The formation energy, minimum direct gap and effective electron mass listed here for 8 crystals that contain bromine are calculated values (rev-vdW-DF2, VASP).

| crystal | structure | formation energy (eV/atom) | minimum direct gap (eV) | electron mass (mₑ) |
|---|---|---|---|---|
| Cd3Br4Cl2 | P-1 | -1.134 | 2.9 | 0.29 |
| Ge2BrN | Pmn2_1 | -0.190 | 1.1 | 0.30 |
| CdGe2Br6 | P-3m1 | -0.907 | 2.2 | 0.34 |
| Ge2PBr | Pmn2_1 | -0.285 | 1.2 | 0.37 |
| SnPbI2Br2 | Pm | -0.974 | 1.8 | 0.41 |
| PtBrCl | Cc | -0.380 | 1.2 | 0.60 |
| PdBrCl | Cc | -0.537 | 1.0 | 0.65 |
| Ge3SnBr8 | P-6m2 | -0.735 | 2.2 | 1.10 |

On the whole, the formation energy is lower for crystals whose minimum direct gap is larger. Not every pair fits. Although the minimum direct gap of Ge2PBr is larger than that of PdBrCl (1.2 eV, 1.0 eV), its formation energy, -0.285 eV/atom, is higher than the -0.537 eV/atom of PdBrCl. The formation energy is highest for Ge2BrN (-0.190 eV/atom) and lowest for Cd3Br4Cl2 (-1.134 eV/atom).